## Elastic constant C11, elastic constant C13 and formation energy of crystals of space group P3m1 that contain carbon, a worked exercise

Consider the following 14 crystals of space group P3m1 that contain carbon. Their elastic constant C11, elastic constant C13 and formation energy were calculated using SevenNet 0.13.0 at the SevenNet-l3i5 level, and the results are given in the table.

| crystal | C11 (GPa) | C13 (GPa) | formation energy (eV/atom) |
|---|---|---|---|
| NbVCN | 454 | 238.54 | -0.707 |
| TiCr4CN4 | 524 | 173.54 | -0.581 |
| TiWC | 333 | 183.31 | -0.500 |
| NbVC | 295 | 172.26 | -0.410 |
| HfWC | 354 | 201.70 | -0.401 |
| ZrWC | 282 | 159.50 | -0.341 |
| HfSi7C8 | 351 | 91.16 | -0.188 |
| ZrSi7C8 | 352 | 88.65 | -0.160 |
| TaSi2C3 | 334 | 132.49 | -0.130 |
| ZrSiC2 | 236 | 86.13 | -0.023 |
| HfSi2C3 | 292 | 64.32 | 0.183 |
| HfSiSnC | 166 | 53.74 | 0.460 |
| MoGeSnC | 116 | 68.68 | 0.712 |
| VSiSnC | 179 | 123.88 | 0.727 |

Crystals with a higher formation energy tend, on the whole, to have a lower elastic constant C13. Compare VSiSnC with ZrSiC2: VSiSnC has the higher formation energy, 0.727 eV/atom as against -0.023 eV/atom, and yet its elastic constant C13 (123.88 GPa) is higher than that of ZrSiC2 (86.13 GPa).

If we group together the 3 crystals that contain tin, their formation energies average 0.633 eV/atom. The other crystals average -0.296 eV/atom. In TiWC -0.500 eV/atom, ZrWC -0.341 eV/atom, HfWC -0.401 eV/atom the formation energy does not move in one direction all the way down the group.